**Elemental crystals: mean nearest-neighbour distance and transverse speed of sound**

Shown below are 11 elemental crystals with their mean nearest-neighbour distance and transverse speed of sound. All values were calculated with AM05 using VASP.

```
crystal  structure  mean nearest-neighbour distance (Å)  transverse speed of sound (km/s)
C          diamond                               1.5384                             12.21
Fe             fcc                               2.4045                              4.50
Ni             fcc                               2.4455                              3.38
Ge        P4_32_12                               2.4943                              2.81
Ru             fcc                               2.6591                              4.01
Ti          P6/mmm                               2.6682                              3.67
Pt             fcc                               2.7624                              1.78
Ti             fcc                               2.8690                              2.83
Hf          P6/mmm                               2.9105                              2.18
Ca             fcc                               3.8797                              2.30
Sr             hcp                               4.2114                              1.58
```

On the whole, the crystals whose transverse speed of sound is higher are those whose mean nearest-neighbour distance is smaller. One counterexample is Ru, whose transverse speed of sound of 4.01 km/s is higher than that of Ni (3.38 km/s), although its mean nearest-neighbour distance, 2.6591 Å, is larger than the 2.4455 Å of Ni. The transverse speed of sound ranges from 1.58 km/s for Sr to 12.21 km/s for C.